Density of states near the Fermi level, maximum shift of a host atom and defect formation energy calculated for hydrogen interstitials

Using VASP, the density of states near the Fermi level, maximum shift of a host atom and defect formation energy were calculated at the r2SCAN level for 10 hydrogen interstitials, and the values are summarised in the following table.

```
crystal	crystal structure	defect	DOS within 0.4 eV of the Fermi level (states/eV per atom)	max. shift of a host atom (Å)	defect formation energy (eV)
NbB2	P6/mmm	H interstitial, cell of 25 atoms	0.313	0.06	2.39
ThB6	Pm-3m	H interstitial, cell of 29 atoms	0.208	0.04	1.18
MgZn2	cubic Laves	H interstitial, cell of 25 atoms	0.238	0.09	0.81
ZrTaSi2	R-3m	H interstitial, cell of 29 atoms	0.453	0.63	0.58
ZrH2	I4/mmm	H interstitial, cell of 25 atoms	0.237	0.04	0.51
Cu3Au	Cu3Au type	H interstitial, cell of 33 atoms	0.275	0.03	0.34
HfAl	P4/mmm	H interstitial, cell of 33 atoms	0.611	0.06	0.00
TiH	rock salt	H interstitial, cell of 55 atoms	0.707	0.16	-0.39
Sr	bcc	H interstitial, cell of 33 atoms	1.394	0.22	-0.81
Y	hcp	H interstitial, cell of 37 atoms	1.558	0.15	-1.18
```

Of the crystals considered, the H interstitial in ZrTaSi2 has the largest maximum shift of a host atom, at 0.63 Å, whereas the H interstitial in Cu3Au, at 0.03 Å, has the smallest. The maximum shift of a host atom and the density of states near the Fermi level broadly increase together across the table. This tendency is not without exceptions. The H interstitial in ZrTaSi2 has a larger maximum shift of a host atom than the H interstitial in Y (0.63 Å against 0.15 Å), yet its density of states near the Fermi level is lower (0.453 states/eV per atom against 1.558 states/eV per atom).